Entries: 10 point defects in crystals that contain sulfur. Columns: distance to the site's neighbours and maximum gap near the Fermi level, as calculated with PBE+D3(BJ) in VASP 6.6.1.

| crystal | crystal structure | defect | mean distance to neighbours (Å) | max. gap near the Fermi level (eV) |
|---|---|---|---|---|
| HfSeS | P3m1 | Y-doped, cell of 27 atoms | 2.740 | 0.73 |
| W2SeS3 | R3m | Sb-doped, cell of 24 atoms | 2.740 | 0.71 |
| SnSeS | Cm | Te-doped, cell of 27 atoms | 2.886 | 0.61 |
| CuBiSCl2 | Cmcm | 25% Br | 2.912 | 0.55 |
| WMoS4 | R3m | Cl-doped, cell of 24 atoms | 2.523 | 0.51 |
| HfSn2S6 | C2/m | Br-doped, cell of 27 atoms | 2.866 | 0.47 |
| MoS2 | P6_3/mmc | 6.25% P | 2.410 | 0.45 |
| InS | R3m | As-doped, cell of 28 atoms | 2.601 | 0.39 |
| MoSeS | P6_3mc | P-doped, cell of 24 atoms | 2.404 | 0.30 |
| WMo3S8 | P-6m2 | Sb-doped, cell of 48 atoms | 2.515 | 0.24 |

The distance to the site's neighbours ranges from 2.404 Å for P-doped MoSeS to 2.912 Å for CuBiSCl2 with 25% Br. As a rule, though not without exceptions, a crystal with a larger maximum gap near the Fermi level also has a larger distance to the site's neighbours. Y-doped HfSeS and CuBiSCl2 with 25% Br run against this: Y-doped HfSeS has the larger maximum gap near the Fermi level (0.73 eV against 0.55 eV), yet its distance to the site's neighbours is smaller, 2.740 Å against 2.912 Å. Of the entries, 4 contain molybdenum. Their distance to the site's neighbours averages 2.463 Å, that of the others 2.791 Å.